# Calculated maximum atomic spin moment and density of states near the Fermi level of crystals that contain iron

Here we collect calculated maximum atomic spin moment and density of states near the Fermi level for 8 crystals that contain iron. The calculations used LDA and were run in SIESTA 5.4.2. No calculation was needed for the mean atomic mass, since it follows from the formula.

| crystal | max. spin moment of an atom (μB) | mean atomic mass (u) | DOS within 0.2 eV of the Fermi level (states/eV per atom) |
|---|---|---|---|
| FePt3 (Cu3Au type) | 3.10 | 160 | 1.21 |
| FeIr2Sn (Heusler) | 2.89 | 140 | 1.49 |
| Mn2FePt3 (Cmmm) | 2.88 | 125 | 1.23 |
| Fe4Co3Ni (Im-3m) | 2.59 | 57 | 1.16 |
| Fe2CoNi (P2/m) | 1.90 | 57 | 1.49 |
| Fe2CoPtB2 (Fmm2) | 1.87 | 65 | 0.95 |
| TaFe3 (Cu3Au type) | 0.90 | 87 | 1.11 |
| BaFe2Se4 (I4/m) | 0.00 | 81 | 0.72 |

The maximum atomic spin moment ranges from 0.00 μB for BaFe2Se4 to 3.10 μB for FePt3. Crystals with a larger maximum atomic spin moment mostly have a higher density of states near the Fermi level as well, though this is a tendency and not a strict rule. The trend does not hold for FePt3 and Fe2CoNi. The maximum atomic spin moment is 3.10 μB for FePt3 and 1.90 μB for Fe2CoNi, while the density of states near the Fermi level is 1.21 states/eV per atom and 1.49 states/eV per atom respectively, so the density of states near the Fermi level of FePt3 is lower. Of the crystals in the table, 3 contain platinum. Their mean maximum atomic spin moment is 2.62 μB, while the others average 1.66 μB. Although the maximum atomic spin moment of Fe2CoNi (1.90 μB) is close to that of Fe2CoPtB2 (1.87 μB), their densities of states near the Fermi level differ clearly, at 1.49 states/eV per atom and 0.95 states/eV per atom.